Crystals that contain zirconium: formation energy, minimum optical phonon frequency and maximum zone-centre phonon frequency without LO shift

The table below lists the formation energy, minimum optical phonon frequency and maximum zone-centre phonon frequency without LO shift of 7 crystals that contain zirconium, all calculated with MACE-MPA-0 in MACE 0.3.16.

| crystal | structure | formation energy (eV/atom) | min. optical phonon at Γ (cm⁻¹) | max. phonon at Γ, no LO shift (cm⁻¹) |
|---|---|---|---|---|
| Y2ZrCdO6 | P2_1/c | −3.0543 | 42 | 669.9 |
| Zr2HfGe3O9 | P-3m1 | −2.3220 | −207 | 877.1 |
| Zr2Hf2CN3 | P-3m1 | −1.5178 | 92 | 613.8 |
| Zr3HfS8 | Pmmm | −1.2801 | −111 | 291.1 |
| Zr5P3C2 | R-3m | −1.1166 | 89 | 538.1 |
| KZr2BiSe6 | P4/mmm | −0.8525 | −76 | 228.9 |
| YZr2V | P3m1 | 0.2769 | −30 | 167.2 |

At the top end of the formation energy range sits YZr2V with 0.2769 eV/atom, and at the bottom end sits Y2ZrCdO6 with −3.0543 eV/atom. There is a general tendency for the formation energy to be lower in crystals whose maximum zone-centre phonon frequency without LO shift is higher. Exceptions exist. For Zr2HfGe3O9, the maximum zone-centre phonon frequency without LO shift is 877.1 cm⁻¹ and the formation energy −2.3220 eV/atom, for Y2ZrCdO6 they are 669.9 cm⁻¹ and −3.0543 eV/atom, so the maximum zone-centre phonon frequency without LO shift of Zr2HfGe3O9 is higher while its formation energy is higher. Any negative entry among the phonon frequencies below marks an imaginary frequency, which tells us this form of the structure is not stable.